The table holds calculated formation energy, density and volume per atom. It covers 9 crystals that contain mercury. The method is PBEsol, and the program is VASP.

<table>
<tr><th>crystal</th><th>formation energy (eV/atom)</th><th>density (g/cm³)</th><th>volume per atom (Å³)</th></tr>
<tr><td>HgS (R3m)</td><td>-0.1732</td><td>7.6</td><td>25.54</td></tr>
<tr><td>MgCd2Hg3Te6 (P3m1)</td><td>-0.3303</td><td>6.5</td><td>34.29</td></tr>
<tr><td>Hg3PbS4 (Pm-3m)</td><td>-0.1634</td><td>9.0</td><td>21.61</td></tr>
<tr><td>Hg2GeSnSb3P (P1)</td><td>0.0743</td><td>6.8</td><td>30.12</td></tr>
<tr><td>Hg2Pb3SeS4 (R3m)</td><td>-0.3466</td><td>8.5</td><td>23.91</td></tr>
<tr><td>MgCd2HgTe4 (Pm)</td><td>-0.4240</td><td>5.8</td><td>34.10</td></tr>
<tr><td>Zn3Hg3Te5Se (P31m)</td><td>-0.2599</td><td>6.9</td><td>30.19</td></tr>
<tr><td>Hg7Mo (Fm-3m)</td><td>0.2303</td><td>15.2</td><td>20.45</td></tr>
<tr><td>Ag2HgSiTe2SeO (Cm)</td><td>-0.3540</td><td>6.3</td><td>26.11</td></tr>
</table>

The volume per atom ranges from 20.45 Å³ for Hg7Mo to 34.29 Å³ for MgCd2Hg3Te6. Crystals with a larger volume per atom mostly have a lower density. Zn3Hg3Te5Se and Ag2HgSiTe2SeO run against this tendency. The volume per atom of Zn3Hg3Te5Se is larger, at 30.19 Å³ against 26.11 Å³. Yet its density is higher, at 6.9 g/cm³ against 6.3 g/cm³. The heavier atoms of Zn3Hg3Te5Se account for its higher density. Its mean atomic mass is 126.24 u. The value for Ag2HgSiTe2SeO is 99.32 u. This more than offsets the larger volume per atom of Zn3Hg3Te5Se.